## Minimum direct gaps for a set of crystals that contain sodium

This table holds the minimum direct gaps that I calculated for 9 crystals that contain sodium. The calculations were done with LDA (VWN) in FLEUR MaX-R8.1. The geometries had been relaxed with PBE before I ran these calculations. I did not calculate the mean atomic mass. It is taken from the formula of each crystal.

```
crystal             mean atomic mass (u)  minimum direct gap (eV)
NaBiS2 (I4_1/amd)                  74.02                     0.94
NaBiS2 (R-3m)                      74.02                     1.47
Na2PtO3 (Fddd)                     48.18                     1.48
NaLaTi2O6 (P4/mmm)                 35.36                     2.07
NaZnHCl2 (Pmmm)                    32.06                     3.07
NaLaHf2O6 (P4/mmm)                 61.49                     3.52
NaBr (rock salt)                   51.45                     3.70
NaF (rock salt)                    20.99                     5.76
Na4LiF5 (I4/mmm)                   19.39                     5.78
```

The largest minimum direct gap in the table belongs to Na4LiF5 (5.78 eV), the smallest to NaBiS2 (I4_1/amd) (0.94 eV). Sorting by minimum direct gap shows a tendency: the crystals with a larger minimum direct gap mostly have a lower mean atomic mass. NaLaHf2O6 and Na2PtO3 are an exception. NaLaHf2O6 has the larger minimum direct gap (3.52 eV against 1.48 eV). Yet its mean atomic mass is higher, at 61.49 u against 48.18 u.